# Calculated values for crystals of two elements: product of resistivity and mean free path, mean nearest-neighbour distance, density and formation energy

Here we turn to 8 crystals of two elements. Their product of resistivity and mean free path, mean nearest-neighbour distance, density and formation energy, as listed in the table, come from calculations with SCAN performed in VASP.

| crystal | resistivity × mean free path (×10⁻¹⁶ Ω m²) | mean nearest-neighbour distance (Å) | density (g/cm³) | formation energy (eV/atom) |
|---|---|---|---|---|
| AuIr (CsCl type) | 4.7 | 2.709 | 21.1 | 0.7131 |
| AgPb (P4/mmm) | 11.3 | 3.122 | 11.2 | 0.1111 |
| TaNb (CsCl type) | 4.0 | 2.842 | 12.9 | 0.0000 |
| WMo (CsCl type) | 7.1 | 2.725 | 14.9 | -0.0177 |
| NbC (rock salt) | 7.3 | 2.237 | 7.8 | -0.5548 |
| AlNi (CsCl type) | 7.2 | 2.473 | 6.1 | -0.7860 |
| TiC (rock salt) | 23.1 | 2.162 | 4.9 | -1.0316 |
| AlIr (CsCl type) | 26.0 | 2.565 | 14.0 | -1.2018 |

Crystals with a larger product of resistivity and mean free path tend to have a lower formation energy. The tendency is not without exceptions. Thus AgPb has a larger product of resistivity and mean free path than WMo (11.3 ×10⁻¹⁶ Ω m² against 7.1 ×10⁻¹⁶ Ω m²), yet its formation energy is higher: 0.1111 eV/atom compared with -0.0177 eV/atom.

Consider WMo and AlNi. Their product of resistivity and mean free path is practically the same, 7.1 ×10⁻¹⁶ Ω m² against 7.2 ×10⁻¹⁶ Ω m², but their formation energy is not, at -0.0177 eV/atom against -0.7860 eV/atom. The product of resistivity and mean free path ranges from 4.0 ×10⁻¹⁶ Ω m² for TaNb to 26.0 ×10⁻¹⁶ Ω m² for AlIr.